# Crystals that contain lithium: maximum zone-centre phonon frequency without LO shift, density, minimum optical phonon frequency and band gap

The table lists the maximum zone-centre phonon frequency without LO shift, density, minimum optical phonon frequency and band gap of 8 crystals that contain lithium. All values were calculated with PBE in VASP.

```
crystal       structure  max. phonon at Γ, no LO shift (cm⁻¹)  density (g/cm³)  min. optical phonon at Γ (cm⁻¹)  band gap (eV)
Li2TiMoO6            R3                                   862            4.065                              153            2.6
Li6HgO4        P4_2/nmc                                   634            4.455                             −118            1.9
LiBiO3             R-3c                                   585            7.051                             −154            0.5
LiLuO2             R-3m                                   499            7.485                               72            4.2
Li2ZnCdP2         P-4m2                                   364            4.014                               87            1.0
LiMgBi     half-Heusler                                   354            5.659                              117            0.0
LiMgCd     half-Heusler                                   341            3.459                              126            0.0
Li3La             Fm-3m                                   275            2.546                              185            0.0
```

Crystals with a higher density tend to have a lower minimum optical phonon frequency. The trend is not strict. An example against the trend is Li2TiMoO6. Its density of 4.065 g/cm³ exceeds the 4.014 g/cm³ of Li2ZnCdP2. Its minimum optical phonon frequency of 153 cm⁻¹ is nonetheless higher than that of Li2ZnCdP2, which is 87 cm⁻¹. The 4 crystals that contain oxygen have a mean density of 5.764 g/cm³. For the others, the mean is 3.920 g/cm³. A negative entry among the phonon frequencies marks an imaginary mode. Such a mode means that this form of the structure is not stable.